Crystals that contain magnesium: maximum zone-centre phonon frequency without LO shift and volume per atom

For 6 crystals that contain magnesium, the maximum zone-centre phonon frequency without LO shift and volume per atom were calculated with PET-OMat-S. The calculations were done in UPET 0.3.1. The table shows the results.

| crystal | max. phonon at Γ, no LO shift (cm⁻¹) | volume per atom (Å³) |
|---|---|---|
| MgSnO2 (P3m1) | 517.66 | 16.010 |
| MgSnAs2 (I-42d) | 273.13 | 28.625 |
| MgIn (P4/mmm) | 186.59 | 23.472 |
| LiMgAl (half-Heusler) | 388.91 | 20.719 |
| MgCdPCl (Pmm2) | 384.86 | 27.395 |
| MgHgSe2 (R3m) | 258.22 | 28.806 |

When the volume per atom is larger, the maximum zone-centre phonon frequency without LO shift is usually lower. One exception can be seen when MgSnAs2 is compared with MgIn. MgSnAs2 has the larger volume per atom, 28.625 Å³ against 23.472 Å³. But its maximum zone-centre phonon frequency without LO shift is higher, 273.13 cm⁻¹ against 186.59 cm⁻¹.